### Calculated electron affinity, surface energy and band gap of films with (100) faces that contain chlorine

The table below lists the electron affinity, surface energy and band gap of 9 films with (100) faces that contain chlorine, calculated with PBEsol in VASP.

| crystal | crystal structure | film | electron affinity (eV) | surface energy (J/m²) | band gap (eV) |
|---|---|---|---|---|---|
| MnZnCl2F2(100) | Cmmm | 13.6 Å | 5.39 | 0.2 | 0.89 |
| Ga2AsCl(100) | Pmn2_1 | 4.0 Å | 4.10 | 0.2 | 1.16 |
| Zn2NCl(100) | Pna2_1 | 9.1 Å | 3.92 | 0.7 | 1.84 |
| ZnCl2(100) | Pna2_1 | 9.6 Å | 3.86 | 0.3 | 3.25 |
| BaLa2Cl8(100) | C2/m | 8.4 Å | 3.40 | 0.2 | 4.06 |
| Na3LiAgBr2Cl3(100) | Imm2 | 7.9 Å | 3.13 | 0.3 | 2.40 |
| Mg3H2Cl4(100) | I4/mmm | 7.3 Å | 2.97 | 0.1 | 4.39 |
| K2Na3Cl5(100) | I4/mmm | 4.2 Å | 1.65 | 0.2 | 4.63 |
| Sr2CN2Cl2(100) | C2/m | 9.5 Å | 1.17 | 0.7 | 3.53 |

MnZnCl2F2(100) has the largest electron affinity in the table, 5.39 eV, and Sr2CN2Cl2(100) the smallest, 1.17 eV. As a rule, the band gap tends to be smaller where the electron affinity is larger. An example that does not fit is Mg3H2Cl4(100), whose electron affinity (2.97 eV) is larger than that of Sr2CN2Cl2(100) (1.17 eV), although its band gap (4.39 eV) is larger than that of Sr2CN2Cl2(100) (3.53 eV). If we take only the 3 crystals that contain zinc, the mean electron affinity is 4.39 eV, compared with 2.74 eV for the remaining ones.